## Minimum direct gaps computed for crystals of four elements

For 7 crystals of four elements, the minimum direct gaps were calculated at the PBEsol level using Elk 10.4.9. The results are collected in the following table. The geometries used here come from an earlier relaxation with PBE+D3(BJ). Note on the columns: the mean atomic mass is obtained from the formula, not from the calculations.

```
crystal    structure  minimum direct gap (eV)  mean atomic mass (u)
LaYGeI2          R3m                     0.36                   111
PtSnSeS3        P3m1                     1.17                    81
Mo2TeSeS2       P3m1                     0.53                    77
WMoSeS3         P3m1                     1.15                    76
Mo2TeSe2S       P3m1                     0.84                    85
MgZnAsI         P3m1                     0.47                    73
WMoSe2S2        P3m1                     1.46                    84
```

Plotting the minimum direct gap against the mean atomic mass for these entries gives no recognizable trend. The minimum direct gap ranges from 0.36 eV for LaYGeI2 to 1.46 eV for WMoSe2S2. Compare Mo2TeSeS2 and WMoSeS3. Their mean atomic masses are close (77 u and 76 u), while their minimum direct gaps are not (0.53 eV and 1.15 eV).